The net spin moment per atom and degree of spin polarisation near the Fermi level of 10 crystals of four elements are shown below. They were computed with VASP at the RPBE level. All structures were first relaxed with PBEsol. The values were then calculated on these structures.

\begin{tabular}{lrr}
\hline
crystal & net moment per atom (μB) & degree of spin polarisation (\%) \\
\hline
Ca3Ce3CdPb (R-3m) & 0.49 & 48 \\
FeRuBi2O6 (R3) & 0.39 & 30 \\
Mn2NiPdSb2 (R3m) & 1.33 & 76 \\
Mn2NiAuSb2 (R3m) & 1.49 & 35 \\
CaRu2PbO6 (I-42m) & 0.29 & 33 \\
Ti4FeNiIr2 (R-3m) & 0.05 & 21 \\
La2VAlO6 (P4/mmm) & 0.19 & 83 \\
KVAg2F6 (Fm-3m) & 0.17 & 91 \\
KVTl2F6 (Fm-3m) & 0.20 & 100 \\
Mn3Ni2AgP3 (Amm2) & 0.74 & 27 \\
\hline
\end{tabular}

Of the crystals in the table, KVTl2F6 has the highest degree of spin polarisation near the Fermi level, at 100 %. Ti4FeNiIr2 has the lowest, at 21 %. The degree of spin polarisation near the Fermi level does not follow the net spin moment per atom in any clear way here. The mean degree of spin polarisation near the Fermi level is 91 % for the 3 crystals that contain vanadium. It is 39 % for the rest.

Calculations of this kind do not show whether all of these crystals can be made. Some of them exist only on paper.